**Results for crystals that contain vanadium: net spin moments per atom**

For 11 crystals that contain vanadium, the net spin moments per atom were calculated with vdW-DF-C09 using SIESTA. The results are tabulated below. The geometries came from an earlier relaxation with PBEsol. Unlike the other columns, the mean atomic mass came from the formula rather than from the calculations.

| crystal | structure | net moment per atom (μB) | mean atomic mass (u) |
|---|---|---|---|
| VPd4Ge | P-6m2 | 0.30 | 91.5 |
| V2MnCuSe7 | C2 | 0.39 | 70.3 |
| V2MnCuS7 | C2 | 0.35 | 40.4 |
| ZrVN2Cl | I-4m2 | 0.00 | 41.1 |
| VO2 | I4_1/amd | 0.33 | 27.6 |
| V2MnFe | P4/mmm | 0.12 | 53.2 |
| TiNb2VSe8 | C2/m | 0.16 | 76.4 |
| TiTa2VSe8 | C2/m | 0.17 | 91.0 |
| V2MnCuTe7 | C2 | 0.40 | 101.2 |
| V2NiO6 | P-1 | 0.22 | 28.5 |
| TiTaNbVSe8 | P-1 | 0.17 | 83.7 |

The largest net spin moment per atom in the table belonged to V2MnCuTe7 (0.40 μB), the smallest to ZrVN2Cl (0.00 μB). The net spin moment per atom and the mean atomic mass showed no evident connection across these crystals. The mean net spin moment per atom was 0.38 μB for the 3 crystals that contain copper and 0.18 μB for all other entries.